Here are 9 crystals of space group Pmmm. The columns show lattice parameter a, degree of spin polarisation near the Fermi level and lattice parameter b. These are calculated values. The method is LDA, and the program is VASP. The mean atomic mass is known from the formula alone. The calculations do not produce it.

```
crystal,a (Å),degree of spin polarisation (%),b (Å),mean atomic mass (u)
TiMn2AuO4,2.97,63,4.02,52.3
VMn2AuO4,2.90,34,3.99,52.7
Mn2CoAuO4,2.91,28,4.04,53.7
MnFeCo3Ni3,3.40,21,3.47,58.0
MnFeCo3Pd3,3.61,0,3.64,75.9
MnFeNi4Pt2,3.59,9,3.61,92.0
Co2NiPt,2.56,64,3.53,92.9
CoNi4PdPt2,3.55,45,3.65,98.8
MnFeCo3Pt3,3.62,18,3.64,109.1
```

The lattice parameter a tends to go against the degree of spin polarisation near the Fermi level. Crystals whose degree of spin polarisation near the Fermi level is higher mostly have a lattice parameter a that is smaller. Not every pair fits. TiMn2AuO4 has the higher degree of spin polarisation near the Fermi level, 63 % compared with 34 % for VMn2AuO4. Its lattice parameter a, 2.97 Å, is larger than the 2.90 Å of VMn2AuO4. Split the table into two groups. The 4 crystals that contain iron have a mean degree of spin polarisation near the Fermi level of 12 %. The rest average 47 %. Not all of these crystals may be possible to make. Calculations of this kind cannot tell. Some are known only on paper.